### Band gaps of crystals of space group Pm that contain sulfur: calculated values

The band gaps of 13 crystals of space group Pm that contain sulfur are given below. These values come from calculations with PBEsol in SIESTA. The calculations do not produce the mean atomic mass. That value is fixed by the composition of each crystal. With PBEsol, calculated band gaps usually come out smaller than measured band gaps.

```
crystal      mean atomic mass (u)  band gap (eV)
Li2SeC2SN2                   22.1          4.118
Pb2SeSO6                     62.1          2.760
Mg4Se3S                      45.8          2.733
Ag2SeC2SN2                   47.4          2.187
Cu2SeC2SN2                   36.3          2.117
GaInSeS                      73.9          0.818
ZnCd3Se2S2                   78.1          0.735
Pb8Te3Se3S2                 146.3          0.637
ZrHfTi2S8                    51.8          0.422
Ta3Nb3S4O4                   72.4          0.000
Hg4TeSe2S                   140.0          0.000
MnCdSb2S2                    79.2          0.000
CdCoSb2S2                    79.8          0.000
```

Split the table into two groups. The 3 crystals that contain carbon have a mean band gap of 2.807 eV. The others have a mean of 0.810 eV. A tendency appears when we sort by the band gap. As the band gap becomes larger, the mean atomic mass mostly becomes lower. An example against the trend is Pb8Te3Se3S2 compared with Ta3Nb3S4O4. With 0.637 eV against 0.000 eV, Pb8Te3Se3S2 has the larger band gap. Its mean atomic mass, however, is higher: 146.3 u against 72.4 u. Next, compare Pb2SeSO6 with Cu2SeC2SN2. This comparison also goes against the tendency. The band gap is 2.760 eV for Pb2SeSO6 and 2.117 eV for Cu2SeC2SN2, so the band gap of Pb2SeSO6 is larger. The mean atomic mass is 62.1 u for Pb2SeSO6 and 36.3 u for Cu2SeC2SN2. Thus the mean atomic mass of Pb2SeSO6 is higher than that of Cu2SeC2SN2.